The table below holds 14 crystals of space group P4mm. Its columns give the density and volume per atom. The values come from calculations with PBE in VASP. Mean atomic mass needs no calculation of the crystal. The formula fixes it.

| crystal | mean atomic mass (u) | density (g/cm³) | volume per atom (Å³) |
|---|---|---|---|
| ScTa3F | 121.36 | 10.92 | 18.4 |
| Cd3SnO | 94.39 | 7.49 | 20.9 |
| Ti3Mo2Te3 | 89.79 | 7.92 | 18.8 |
| InP | 72.90 | 4.53 | 26.7 |
| Sn2TeO3 | 68.84 | 5.96 | 19.2 |
| BeSb | 65.39 | 5.78 | 18.8 |
| PbTiO3 | 60.61 | 7.18 | 14.0 |
| Mg3Te2O | 57.35 | 4.06 | 23.5 |
| Y3Si2F | 56.98 | 4.23 | 22.4 |
| HfV2N3 | 53.73 | 7.63 | 11.7 |
| MgZn4O | 50.30 | 4.02 | 20.8 |
| B3As2 | 36.45 | 4.71 | 12.9 |
| MgSi3N | 24.51 | 2.85 | 14.3 |
| B3F2 | 14.09 | 2.35 | 10.0 |

A higher mean atomic mass usually means a higher density in this table. The link is a tendency, not an exact one. An exception appears with InP and HfV2N3. Of the two, InP has the higher mean atomic mass: 72.90 u versus 53.73 u. Its density, however, is lower: 4.53 g/cm³ versus 7.63 g/cm³.

InP is less dense than HfV2N3, even with heavier atoms. The explanation lies in how much room they take. In InP, each atom occupies 26.7 Å³. In HfV2N3, each occupies 11.7 Å³. With density set by mass over volume per atom, this is the full reason. Mg3Te2O and B3As2 give another counterexample. Here Mg3Te2O has a higher mean atomic mass than B3As2, at 57.35 u versus 36.45 u. But the density of Mg3Te2O is lower, at 4.06 g/cm³ versus 4.71 g/cm³. Why is Mg3Te2O less dense than B3As2? Not because its atoms are lighter, since they are not. The cause is space: 23.5 Å³ per atom in Mg3Te2O, 12.9 Å³ in B3As2. Density divides mean atomic mass by volume per atom. The larger volume wins. Split the table into two groups. The 3 crystals that contain magnesium average 3.64 g/cm³ in density. The rest average 6.25 g/cm³.